### Worked example: minimum direct gaps of crystals of three elements

Consider the following 8 crystals of three elements. Their minimum direct gaps were calculated using CP2K 2026.2 at the PBEsol level, and the results are given in the table. The mean atomic mass column is obtained from the formula alone, not from the computed results.

| crystal | structure | mean atomic mass (u) | minimum direct gap (eV) |
|---|---|---|---|
| AlGaO3 | C2/m | 28.94 | 3.375 |
| HfSi5C6 | P3m1 | 32.58 | 1.158 |
| Na3SbO3 | I-43m | 34.10 | 3.033 |
| BaCa2F6 | P-3m1 | 36.83 | 6.807 |
| Ga2InN3 | P3m1 | 49.38 | 0.303 |
| LaCuS2 | R-3m | 66.64 | 2.348 |
| Zn5Te4Se | R3m | 91.63 | 0.602 |
| Ge4SnTe5 | I4/mmm | 104.72 | 0.145 |

As a general tendency, where the mean atomic mass is higher, the minimum direct gap is smaller. Compare BaCa2F6 with HfSi5C6. The mean atomic mass of BaCa2F6 is higher (36.83 u against 32.58 u), while its minimum direct gap is larger (6.807 eV against 1.158 eV). Of all the crystals listed, BaCa2F6 has the largest minimum direct gap (6.807 eV) and Ge4SnTe5 the smallest (0.145 eV).